Crystals that contain iron and their maximum atomic spin moments

I ran r2SCAN calculations in VASP for 12 crystals that contain iron. The table gives their maximum atomic spin moments. The structures were not relaxed with the method used here. That step was done with PBE+U. The mean atomic mass column comes straight from the formula, not from any calculation.

| crystal | structure | mean atomic mass (u) | max. spin moment of an atom (μB) |
|---|---|---|---|
| Ta2FePb3O9 | Cm | 78.9 | 3.7 |
| Ba3Fe2O5 | Immm | 60.4 | 3.5 |
| Sr6FeIr2O12 | C2/m | 55.1 | 4.0 |
| Na8Fe2Ag6O9 | P-3 | 43.5 | 3.9 |
| TlFeSi2O6 | C222 | 41.2 | 4.1 |
| RbInFeF6 | Imma | 41.1 | 3.7 |
| Rb2KFeF6 | Fm-3m | 38.0 | 4.3 |
| Mn2FeAs2O9 | I4cm | 32.8 | 4.4 |
| TiMn4Fe3O12 | Im-3 | 31.4 | 3.5 |
| BaFe2N2O8 | P1 | 31.2 | 3.6 |
| LiFe2Ni3O8 | R3m | 30.2 | 3.9 |
| Na5FeO4 | Pmmn | 23.5 | 4.0 |

There is no clear link between mean atomic mass and maximum atomic spin moment among these crystals.